### Calculated effective electron mass and band gap of single layers

For 7 single layers, the table gives the effective electron mass and band gap. These are calculated values, obtained with PW91 in FLEUR. The crystal structures used here had been relaxed beforehand with PBEsol.

<table>
<tr><th>crystal</th><th>electron mass (mₑ)</th><th>band gap (eV)</th></tr>
<tr><td>CuSbBr4</td><td>0.36</td><td>0.610</td></tr>
<tr><td>Ge2Sn2Se3S5</td><td>0.38</td><td>0.579</td></tr>
<tr><td>NaSbBr4</td><td>0.47</td><td>2.027</td></tr>
<tr><td>GeSnS4</td><td>0.42</td><td>0.995</td></tr>
<tr><td>LiSbBr4</td><td>0.39</td><td>2.061</td></tr>
<tr><td>AgSbBr4</td><td>0.42</td><td>1.378</td></tr>
<tr><td>ZnCdF4</td><td>0.56</td><td>4.029</td></tr>
</table>

In most of the table, the effective electron mass grows with the band gap, so that a larger band gap tends to come with a larger effective electron mass. LiSbBr4 and GeSnS4 go against this. Although LiSbBr4 has the larger band gap of the two (2.061 eV and 0.995 eV), its effective electron mass of 0.39 mₑ is smaller than the 0.42 mₑ of GeSnS4.